Below you'll find maximum atomic spin moment, band gap on the k-point mesh and formation energy of 8 crystals that contain oxygen, as calculated with PBE+U in VASP 6.6.1. A gap below 0.1 eV counts as zero.

```
crystal              max. spin moment of an atom (μB)  gap on the k-point mesh (eV)  formation energy (eV/atom)
LuVTeO6 (P-31c)                                  0.00                          1.03                      −2.492
V2SeO4F2 (Imma)                                  1.90                          1.91                      −2.301
CaCrSi2O7 (Cmcm)                                 2.13                          0.77                      −2.898
K2NaCr8O17 (Cm)                                  2.82                          0.00                      −2.027
BaCrAlO4 (C2)                                    2.92                          0.96                      −2.868
V3Fe2PbO8 (Ama2)                                 3.73                          1.66                      −1.923
K3Mn2BiO6 (Fddd)                                 4.61                          0.58                      −1.721
Mn2Bi3Sb3O14 (R-3m)                              4.63                          1.62                      −1.911
```

The largest maximum atomic spin moment in the table belongs to Mn2Bi3Sb3O14 at 4.63 μB, and the smallest to LuVTeO6 at 0.00 μB. There is a tendency for maximum atomic spin moment and formation energy to rise together: where the maximum atomic spin moment is larger, the formation energy is usually higher too. Against the tendency, CaCrSi2O7 and LuVTeO6 stand the other way round in formation energy: CaCrSi2O7 has the larger maximum atomic spin moment (2.13 μB vs. 0.00 μB), but a formation energy of −2.898 eV/atom, which is lower than −2.492 eV/atom. BaCrAlO4 and V2SeO4F2 break the pattern as well. The maximum atomic spin moment of BaCrAlO4 is larger, at 2.92 μB compared with 1.90 μB, but its formation energy (−2.868 eV/atom) is lower than that of V2SeO4F2 (−2.301 eV/atom). For the 3 entries that contain vanadium, the mean maximum atomic spin moment comes to 1.88 μB. The remaining crystals average 3.42 μB.